## Poisson's ratio, longitudinal speed of sound and mean nearest-neighbour distance for a set of crystals that contain aluminium

Below are 11 crystals that contain aluminium with their Poisson's ratio, longitudinal speed of sound and mean nearest-neighbour distance. The values come from calculations with PBEsol, run in the unnamed code.

```
crystal      structure  Poisson's ratio  longitudinal speed of sound (km/s)  mean nearest-neighbour distance (Å)
TaAlO4            C2/m             0.31                                6.88                                1.866
AlGa3InP5          R3m             0.26                                5.97                                2.371
V6AlSn            Pm-3             0.43                                5.54                                2.373
AlFe2Si        Heusler             0.26                                8.01                                2.403
AlFe7           I4/mmm             0.26                                6.12                                2.409
LiAl3As2Se2      P-4m2             0.29                                4.86                                2.445
Al3GaInAs5         R3m             0.27                                5.12                                2.468
Al5SbAs4          Imm2             0.27                                5.51                                2.476
Ti2AlCu           P3m1             0.31                                6.08                                2.654
TiAlPt2         P4/mmm             0.33                                4.90                                2.668
TiNbAl4           Amm2             0.22                                7.43                                2.703
```

The largest value of the mean nearest-neighbour distance is 2.703 Å, for TiNbAl4. The smallest is 1.866 Å, for TaAlO4. The mean nearest-neighbour distance varies without a clear pattern as the longitudinal speed of sound changes.